### Formation energy, density and mean nearest-neighbour distance for a set of crystals of space group Cm that contain lead

For 9 crystals of space group Cm that contain lead, the table gives formation energy, density and mean nearest-neighbour distance. The values come from PBEsol calculations that I run in the unnamed code. The column with the mean atomic mass needs no calculation beyond the formula.

```
crystal       mean atomic mass (u)  formation energy (eV/atom)  density (g/cm³)  mean nearest-neighbour distance (Å)
Pb2Bi2Te5                    163.4                     -0.2231             7.79                               3.0630
Pb2Sb2Te5                    144.0                     -0.1666             7.11                               2.9975
SiSnPb8                      180.4                      0.3281             7.87                               2.8530
Mg2PbTe2Se                    98.3                     -0.6750             4.89                               2.7261
Si2SnPbAs2P2                  74.2                      0.0042             6.33                               2.5879
Ge7SnPb4                     121.3                      0.2348             6.86                               2.5803
Ge2SnPbAs2P2                  85.4                      0.0357             6.66                               2.5561
Si5Pb3                        95.3                      0.2890             6.44                               2.5213
Ge2Pb3C                      129.8                      0.7786             8.02                               2.4767
```

Mg2PbTe2Se has the lowest formation energy, -0.6750 eV/atom, and Ge2Pb3C the highest, 0.7786 eV/atom. Crystals with a higher formation energy mostly have a smaller mean nearest-neighbour distance, though not without exception. SiSnPb8 and Ge2SnPbAs2P2 go against this: SiSnPb8 has the higher formation energy (0.3281 eV/atom against 0.0357 eV/atom), yet its mean nearest-neighbour distance is larger, 2.8530 Å against 2.5561 Å. The mean formation energy is -0.3549 eV/atom among the crystals that contain tellurium (there are 3) and 0.2784 eV/atom among the others.